## Computed maximum zone-centre phonon frequency without LO shift, Poisson's ratio and volume per atom of crystals of four elements

I ran MACE-MPA-0 calculations in MACE 0.3.16 for 9 crystals of four elements, and the table collects the resulting maximum zone-centre phonon frequency without LO shift, Poisson's ratio and volume per atom. The mean atomic mass is listed for reference. It is fixed by the formula rather than computed.

```
crystal,structure,"max. phonon at Γ, no LO shift (cm⁻¹)",Poisson's ratio,volume per atom (Å³),mean atomic mass (u)
Hg4Te2SeS,Pmm2,215,0.3368,33.0,146.07
Mn2FeCo3Ni6,Pmm2,259,0.2750,11.3,57.89
AlGaIn2Sb4,Amm2,280,0.3032,32.8,101.67
Al7Ir3WMo,P312,283,0.3250,14.7,87.11
PdPtSiGe,Pmn2_1,340,0.3427,15.8,100.55
NbCrSiC,Pmm2,359,0.3653,12.2,46.25
Al4GaAs3P2,I-4m2,399,0.3060,22.3,46.44
TiNb2GeC4,P3m1,551,0.3998,13.1,44.29
HfTi2SiO8,C2/m,801,0.2693,10.4,35.86
```

I could not see any consistent connection between the Poisson's ratios and the volumes per atom in this set.